# A survey of band gaps in crystals of space group Cm

For 20 crystals of space group Cm, the band gaps were calculated with LAK, using VASP 6.6.1. The results are collected in the table that follows. The crystal structures used here had previously been relaxed with PBEsol. Mean atomic masses follow from the chemical formulas and are therefore not computed quantities.

\begin{tabular}{lrr}
\hline
crystal & band gap (eV) & mean atomic mass (u) \\
\hline
MoAsP & 0.000 & 67 \\
WSiC2 & 0.000 & 59 \\
TaNbAs2P2 & 0.000 & 81 \\
Ba3Pd6Sb2AsP3 & 0.000 & 97 \\
Si3Ge2PbC2 & 0.000 & 58 \\
Mg6BiSb3 & 0.268 & 72 \\
Si5Ge5PbC & 0.346 & 60 \\
Sn2Pb4Te3Se3 & 0.608 & 140 \\
Ga3In2As3P2 & 1.368 & 73 \\
WMo2TeO12 & 1.443 & 43 \\
In6AsP5 & 1.499 & 77 \\
AlIn2AsP2 & 2.026 & 66 \\
MnZnS2 & 2.527 & 46 \\
In2GeSnO7 & 2.533 & 48 \\
In2SiGeO7 & 3.381 & 40 \\
Al2GaInO6 & 3.850 & 33 \\
Al2GaN3 & 4.389 & 28 \\
Sc2TiSiO7 & 4.776 & 25 \\
Y2ZrHfO7 & 4.821 & 51 \\
Al3GaO6 & 4.994 & 25 \\
\hline
\end{tabular}

The 7 crystals that contain oxygen have a mean band gap of 3.685 eV, the others one of 1.002 eV. Where the band gap is larger, the mean atomic mass is generally lower. One departure from the rule concerns In6AsP5 and Si3Ge2PbC2. Although In6AsP5 has the larger band gap (1.499 eV, compared with 0.000 eV), its mean atomic mass of 77 u is higher than the 58 u of Si3Ge2PbC2. One more counterexample is found in Sn2Pb4Te3Se3 and MoAsP. Even though Sn2Pb4Te3Se3 has the larger band gap of the two (0.608 eV versus 0.000 eV), the mean atomic mass of Sn2Pb4Te3Se3 is higher, at 140 u compared with 67 u. Not every crystal in this list is known to be obtainable, and calculations of this sort cannot decide the question. A few exist only on paper.